For 14 point defects in crystals that contain molybdenum we give the outward shift of the neighbours, density of states near the Fermi level, maximum shift of a host atom and defect formation energy. All values were computed with PBEsol using VASP.

\begin{tabular}{lrrrrrr}
\hline
crystal & crystal structure & defect & mean outward shift of neighbours (Å) & DOS within 0.4 eV of the Fermi level (states/eV per atom) & max. shift of a host atom (Å) & defect formation energy (eV) \\
\hline
TaWMoP3 & P3m1 & Ta-on-W antisite, cell of 24 atoms & 0.021 & 0.4 & 0.0 & -1.04 \\
Ti2AlMo & Heusler & Al-on-Mo antisite, cell of 32 atoms & 0.026 & 0.6 & 0.0 & -0.81 \\
WMo3 & P4/mmm & W-on-Mo antisite (next to 4 Mo and 4 W), cell of 32 atoms & 0.003 & 0.6 & 0.0 & 0.04 \\
ZrMoN2 & P-6m2 & Mo vacancy, cell of 31 atoms & 0.235 & 0.4 & 0.4 & 0.19 \\
MoSiGe & I4mm & Ge-on-Si antisite, cell of 27 atoms & 0.019 & 0.2 & 0.0 & 0.53 \\
Al5CuWMo & P4/mmm & W-on-Mo antisite, cell of 32 atoms & 0.000 & 0.2 & 0.0 & 0.56 \\
TiNi4Mo & F-43m & Mo-on-Ti antisite, cell of 24 atoms & -0.014 & 1.4 & 0.1 & 0.60 \\
TiNbRuMo & F-43m & Ru-on-Ti antisite, cell of 32 atoms & 0.011 & 0.8 & 0.0 & 0.62 \\
MoP & WC type & Mo vacancy, +1.2\% biaxial strain in the (0001) plane, cell of 35 atoms & -0.044 & 0.4 & 0.1 & 0.97 \\
Nb3MoN4 & P-6m2 & N vacancy (next to 3 Mo and 3 Nb), cell of 31 atoms & -0.021 & 0.4 & 0.1 & 1.35 \\
TaW2MoN4 & P3m1 & N vacancy (next to 3 Mo and 1 W), cell of 31 atoms & -0.103 & 0.6 & 0.1 & 1.41 \\
TaMoCN & P3m1 & C-on-N antisite (next to 6 Ta), cell of 32 atoms & -0.002 & 0.3 & 0.0 & 2.05 \\
TaWMo2P4 & Amm2 & Mo vacancy (site 1 of 2), cell of 23 atoms & -0.076 & 0.3 & 0.1 & 2.24 \\
NiMoP2 & P-3m1 & P-on-Mo antisite, +0.8\% biaxial strain in the (0001) plane, cell of 36 atoms & -0.044 & 0.4 & 0.1 & 2.83 \\
\hline
\end{tabular}

Crystals with a higher defect formation energy mostly have a smaller outward shift of the neighbours. The C-on-N antisite in TaMoCN and the Mo vacancy in MoP go against this: the C-on-N antisite in TaMoCN has the higher defect formation energy (2.05 eV against 0.97 eV), yet its outward shift of the neighbours is larger (-0.002 Å against -0.044 Å). Likewise, the P-on-Mo antisite in NiMoP2 and the N vacancy in TaW2MoN4 do not follow the pattern. The P-on-Mo antisite in NiMoP2 has the higher defect formation energy, 2.83 eV against 1.41 eV. Its outward shift of the neighbours, however, is larger than the one obtained for the N vacancy in TaW2MoN4: -0.044 Å compared with -0.103 Å. The Mo vacancy in ZrMoN2 has the largest outward shift of the neighbours in the table (0.235 Å) and the N vacancy in TaW2MoN4 the smallest (-0.103 Å).

The defects carry no charge, and the atoms added or removed are exchanged with the pure elements.